For 7 crystals that contain arsenic, the densities were computed with rev-vdW-DF2 in CP2K. The table shows them. The mean atomic mass in the table is not a calculated result. It follows from the formula.

```
crystal     structure  mean atomic mass (u)  density (g/cm³)
Ag3As            Pmm2                  99.6              9.1
CaHfAs2          R-3m                  92.1              6.7
Ga5Sb2As3          Cm                  81.7              5.2
Al3InAs4         P2/m                  61.9              5.1
AlGaIn2As4        I-4                  78.3              4.9
Al2GaAs3        I-4m2                  58.1              4.1
NaSrAs          P-62m                  61.8              3.8
```

On the whole, the mean atomic mass is higher where the density is higher. Al3InAs4 and AlGaIn2As4 go against this. The density of Al3InAs4 is higher (5.1 g/cm³ against 4.9 g/cm³), but its mean atomic mass is lower (61.9 u against 78.3 u). Although its atoms are heavier, AlGaIn2As4 is less dense than Al3InAs4, because its volume per atom is larger: 26.4 Å³ against 20.3 Å³. Density is mean atomic mass over volume per atom, so the extra room outweighs the extra mass.